### Values of volume per atom and transverse speed of sound calculated for crystals of space group P4/mmm

Listed below are the volume per atom and transverse speed of sound of 8 crystals of space group P4/mmm, as calculated with PBE using VASP.

```
crystal,volume per atom (Å³),transverse speed of sound (km/s)
BaCdO2,18.4,2.4
Sr2AsH,26.7,2.5
YPbPS,24.7,2.6
CoPt,13.5,2.6
InH2F,15.7,2.7
ZrTiPb2O6,13.6,3.2
KNaTa2O6,12.8,4.1
ScInN2,12.3,4.2
```

The volume per atom ranges from 12.3 Å³ for ScInN2 to 26.7 Å³ for Sr2AsH. Where the volume per atom is larger, the transverse speed of sound is mostly lower. This trend is not followed by InH2F and CoPt. For InH2F, the volume per atom is 15.7 Å³ and the transverse speed of sound is 2.7 km/s, while for CoPt they are 13.5 Å³ and 2.6 km/s. Thus the volume per atom of InH2F is larger, but its transverse speed of sound is higher.